Point defects in crystals that contain lutetium: maximum shift of a host atom, gap between filled and empty levels and maximum atomic spin moment

So what's in the table: 9 point defects in crystals that contain lutetium, with maximum shift of a host atom, gap between filled and empty levels and maximum atomic spin moment for each, worked out using r2SCAN in VASP 6.6.1.

| crystal | crystal structure | defect | max. shift of a host atom (Å) | gap between filled and empty levels (eV) | max. spin moment of an atom (μB) |
|---|---|---|---|---|---|
| RbLuO2 | R-3m | H interstitial, cell of 29 atoms | 0.20 | 0.24 | 0.076 |
| LuYCl6 | P-6 | Cl vacancy (next to 8 Cl, 2 Lu and 1 Y), cell of 23 atoms | 0.36 | 0.66 | 0.201 |
| La2LuY3O9 | P3m1 | Y vacancy (site 3 of 3), cell of 44 atoms | 0.80 | 0.00 | 0.259 |
| LuNbO4 | P2/c | Lu vacancy, cell of 23 atoms | 0.31 | 0.59 | 0.451 |
| LuYTa2O8 | C2 | H interstitial, cell of 25 atoms | 0.31 | 0.47 | 0.466 |
| Lu2TaNbO8 | P2 | Lu vacancy (site 1 of 2), cell of 23 atoms | 0.30 | 0.58 | 0.494 |
| LuAl3O6 | R3 | Lu vacancy, cell of 39 atoms | 0.21 | 0.28 | 0.571 |
| LuTaO4 | P2/c | Ta vacancy, cell of 23 atoms | 0.23 | 0.10 | 0.964 |
| LuScTa2O8 | C2 | Ta vacancy (site 1 of 2), cell of 23 atoms | 0.37 | 0.05 | 1.059 |

As far as this table goes, maximum shift of a host atom and gap between filled and empty levels look unrelated.